**Table of Fermi velocity, mean nearest-neighbour distance and density for crystals with the rock-salt structure that contain bismuth**

Calculated values of Fermi velocity, mean nearest-neighbour distance and density are given below for 10 crystals with the rock-salt structure that contain bismuth. All were obtained with PBEsol in GPAW.

| crystal | mean Fermi velocity (×10⁵ m/s) | mean nearest-neighbour distance (Å) | density (g/cm³) |
|---|---|---|---|
| NiBi | 8.577 | 2.679 | 11.56 |
| CuBi | 12.025 | 2.762 | 10.74 |
| PdBi | 10.693 | 2.816 | 11.73 |
| TiBi | 2.979 | 2.840 | 9.31 |
| AgBi | 11.690 | 2.918 | 10.59 |
| ScBi | 6.480 | 2.969 | 8.06 |
| LuBi | 7.602 | 3.065 | 11.07 |
| BiSb | 7.343 | 3.144 | 8.83 |
| BiTe | 12.280 | 3.195 | 8.57 |
| LaBi | 5.278 | 3.279 | 8.19 |

For LaBi, a mean nearest-neighbour distance of 3.279 Å is obtained, the largest in the table. The smallest, 2.679 Å, is obtained for NiBi. A higher density mostly goes with a smaller mean nearest-neighbour distance.

One departure from this is found for LuBi compared with TiBi. The density is higher for LuBi (11.07 g/cm³ against 9.31 g/cm³), but the mean nearest-neighbour distance is larger (3.065 Å against 2.840 Å). Another exception is given by BiSb and ScBi. Although BiSb has a higher density than ScBi, 8.83 g/cm³ versus 8.06 g/cm³, a mean nearest-neighbour distance of 3.144 Å is computed for it, which is larger than the 2.969 Å of ScBi.